The density and mean nearest-neighbour distance shown here for 11 crystals that contain yttrium were not measured but calculated, with LDA as implemented in GPAW 26.7.0. The mean atomic mass given in the table was not a result of the calculations but followed directly from the chemical formula.

```
crystal,structure,density (g/cm³),mean nearest-neighbour distance (Å),mean atomic mass (u)
Y3In2Ag,P-3m1,7.0,3.0998,100.7
Y3Al3NiPd2,P-6,6.3,2.6898,68.8
YRh2Ge2,I4/mmm,8.7,2.5542,88.0
YGaSe3,P3m1,5.2,2.5278,79.1
YAlRh3,cubic perovskite,8.2,2.3939,84.9
YTaC2,R-3m,9.7,2.2756,73.5
Y5GaN6,P-6m2,5.3,2.2278,49.9
YSc2InN4,P4mm,6.0,2.2015,43.7
YB2,P6/mmm,5.3,2.1365,36.8
YMnO3,P6_3/mmc,5.4,1.9529,38.4
YH3O3,P6_3/m,4.1,1.1774,20.0
```

Among these crystals, YH3O3 had the smallest mean nearest-neighbour distance (1.1774 Å) and Y3In2Ag the largest (3.0998 Å). Crystals with a larger mean nearest-neighbour distance generally also had a higher mean atomic mass. This did not hold for Y3Al3NiPd2 and YAlRh3. The mean nearest-neighbour distance of Y3Al3NiPd2, 2.6898 Å, exceeded that of YAlRh3, 2.3939 Å, but the mean atomic mass of Y3Al3NiPd2 was lower, at 68.8 u against 84.9 u.